Maximum gap near the Fermi level and maximum shift of a host atom of point defects in crystals that contain zinc

For 6 point defects in crystals that contain zinc I give here the maximum gap near the Fermi level and maximum shift of a host atom. The values come from my own calculations with PBEsol, run in GPAW.

| crystal | crystal structure | defect | max. gap near the Fermi level (eV) | max. shift of a host atom (Å) |
|---|---|---|---|---|
| ZnSe | zinc blende | Zn interstitial, cell of 33 atoms | 0.617 | 0.1 |
| ZnS | wurtzite | Zn vacancy, cell of 35 atoms | 2.188 | 0.1 |
| ZnCdTe2 | P3m1 | Te vacancy (next to 3 Cd and 1 Zn), cell of 35 atoms | 1.048 | 0.8 |
| Zn6Te3SeS2 | P3m1 | Li interstitial, cell of 37 atoms | 0.254 | 0.2 |
| ZnCdSe2 | P-4m2 | Se vacancy, cell of 31 atoms | 1.297 | 0.7 |
| ScZnInO4 | R3m | Zn vacancy, cell of 27 atoms | 1.956 | 0.3 |

Of the crystals listed, the Zn vacancy in ZnS has the largest maximum gap near the Fermi level, 2.188 eV, and the Li interstitial in Zn6Te3SeS2 the smallest, 0.254 eV. The maximum gap near the Fermi level does not follow the maximum shift of a host atom in any clear way here.